For each of 7 crystals of four elements, the file records the effective hole mass, volume per atom and effective electron mass as calculated with rev-vdW-DF2 using VASP.

| crystal | structure | hole mass (mₑ) | volume per atom (Å³) | electron mass (mₑ) |
|---|---|---|---|---|
| WMo3Te2Se6 | P3m1 | 1.3 | 21.65 | 0.564 |
| AlGaBN3 | Cmcm | 0.9 | 10.07 | 0.381 |
| Bi4SeS3Cl4 | Pm | 0.8 | 26.37 | 0.443 |
| PdPtSe3S | P2_1 | 0.6 | 21.71 | 0.423 |
| Zn4SnTeSe4 | R3m | 0.6 | 25.90 | 0.122 |
| In2Sb2SeS | Pm | 0.6 | 31.76 | 0.895 |
| GaIn3Se2S2 | R3m | 0.3 | 26.88 | 0.104 |

The largest volume per atom in the table belongs to In2Sb2SeS (31.76 Å³), and the smallest to AlGaBN3 (10.07 Å³). On the whole, effective hole mass and volume per atom move in opposite directions: where the effective hole mass is larger, the volume per atom tends to be smaller. The trend does not hold for Bi4SeS3Cl4 and PdPtSe3S. Although Bi4SeS3Cl4 has the larger effective hole mass of the two (0.8 mₑ versus 0.6 mₑ), its volume per atom of 26.37 Å³ is larger than that of PdPtSe3S (21.71 Å³). The 4 crystals that contain sulfur have a mean volume per atom of 26.68 Å³. For the remaining entries the mean is 19.21 Å³.

Whether each of these crystals can be made is not shown by the calculations, and some of them exist only on paper.